This memo covers 7 tin-doped crystals that contain selenium. Their distance to the site's neighbours and density of states near the Fermi level were calculated with the unnamed code using r2SCAN, and the results are tabulated below.

| crystal | crystal structure | defect | mean distance to neighbours (Å) | DOS within 0.4 eV of the Fermi level (states/eV per atom) |
|---|---|---|---|---|
| TiSe | NiAs type | Sn-doped, cell of 36 atoms | 2.77 | 0.724 |
| Ti5Se4 | I4/m | Sn-doped, cell of 27 atoms | 2.85 | 0.654 |
| PdSe2 | Pa-3 | Sn-doped, cell of 24 atoms | 2.86 | 0.558 |
| Cu3BiSe4 | I-42m | Sn-doped, cell of 32 atoms | 2.60 | 0.533 |
| Cu3SbSe4 | I-42m | Sn-doped, cell of 32 atoms | 2.58 | 0.350 |
| BiAsSe | Pnma | Sn-doped, cell of 24 atoms | 2.82 | 0.166 |
| GaCuSe2 | P3m1 | Sn-doped, cell of 36 atoms | 2.92 | 0.143 |

No clear trend links distance to the site's neighbours with density of states near the Fermi level across these crystals. At the top of the range for distance to the site's neighbours is Sn-doped GaCuSe2, with 2.92 Å. At the bottom is Sn-doped Cu3SbSe4, with 2.58 Å.